The table below gives the minimum direct gap and effective electron mass of 10 crystals that contain mercury. All values come from PBE calculations carried out in GPAW. The crystal structures used here come from an earlier relaxation with r2SCAN.

| crystal | structure | minimum direct gap (eV) | electron mass (mₑ) |
|---|---|---|---|
| Zn2Cd3HgSe6 | Cm | 0.37 | 0.05 |
| Cd4HgTe5 | I-4 | 0.39 | 0.04 |
| Zn2Cd3HgTe6 | Cm | 0.43 | 0.05 |
| MgCd2HgS4 | P3m1 | 0.80 | 0.11 |
| Zn4HgTe5 | I-4 | 0.82 | 0.06 |
| Li2HgSiTe4 | I-42m | 0.90 | 0.13 |
| Zn2Cd3HgS6 | Cm | 0.94 | 0.12 |
| Al2Hg3S6 | R3 | 1.14 | 0.20 |
| Mg4HgTe5 | I-4 | 1.60 | 0.16 |
| CsHgF3 | cubic perovskite | 2.86 | 0.34 |

On the whole, the minimum direct gap grows with the effective electron mass, although the trend admits exceptions. Compare Zn2Cd3HgSe6 with Cd4HgTe5. The effective electron mass of Zn2Cd3HgSe6 is larger (0.05 mₑ against 0.04 mₑ), while its minimum direct gap is smaller (0.37 eV against 0.39 eV).